## Calculated formation energy and Young's modulus for crystals of two elements

Here you find calculated formation energy and Young's modulus for 15 crystals of two elements. The method is PBE, and the program is GPAW.

```json
[
  {"crystal": "MgAl", "structure": "WC type", "formation energy (eV/atom)": 0.04, "Young's modulus (GPa)": 56.9},
  {"crystal": "CdSe", "structure": "wurtzite", "formation energy (eV/atom)": -0.63, "Young's modulus (GPa)": 40.6},
  {"crystal": "CaS", "structure": "rock salt", "formation energy (eV/atom)": -2.17, "Young's modulus (GPa)": 95.7},
  {"crystal": "SiC2", "structure": "P3m1", "formation energy (eV/atom)": 0.27, "Young's modulus (GPa)": 461.2},
  {"crystal": "CdSe", "structure": "zinc blende", "formation energy (eV/atom)": -0.63, "Young's modulus (GPa)": 41.4},
  {"crystal": "ScN", "structure": "rock salt", "formation energy (eV/atom)": -1.92, "Young's modulus (GPa)": 377.0},
  {"crystal": "HfS", "structure": "rock salt", "formation energy (eV/atom)": -1.12, "Young's modulus (GPa)": 127.7},
  {"crystal": "CdO", "structure": "zinc blende", "formation energy (eV/atom)": -0.99, "Young's modulus (GPa)": 51.0},
  {"crystal": "SiC", "structure": "Imm2", "formation energy (eV/atom)": 0.36, "Young's modulus (GPa)": 317.6},
  {"crystal": "LuTl3", "structure": "Cu3Au type", "formation energy (eV/atom)": -0.13, "Young's modulus (GPa)": 35.4},
  {"crystal": "K2O", "structure": "P-3", "formation energy (eV/atom)": -0.95, "Young's modulus (GPa)": 26.1},
  {"crystal": "HfC", "structure": "zinc blende", "formation energy (eV/atom)": -0.33, "Young's modulus (GPa)": 86.9},
  {"crystal": "YZn", "structure": "CsCl type", "formation energy (eV/atom)": -0.36, "Young's modulus (GPa)": 84.9},
  {"crystal": "ZnO", "structure": "zinc blende", "formation energy (eV/atom)": -1.41, "Young's modulus (GPa)": 111.8},
  {"crystal": "MgAl", "structure": "R-3m", "formation energy (eV/atom)": 0.02, "Young's modulus (GPa)": 70.7}
]
```

We find no clear link between Young's modulus and formation energy in this data. CaS has the lowest formation energy of all entries. SiC has the highest formation energy.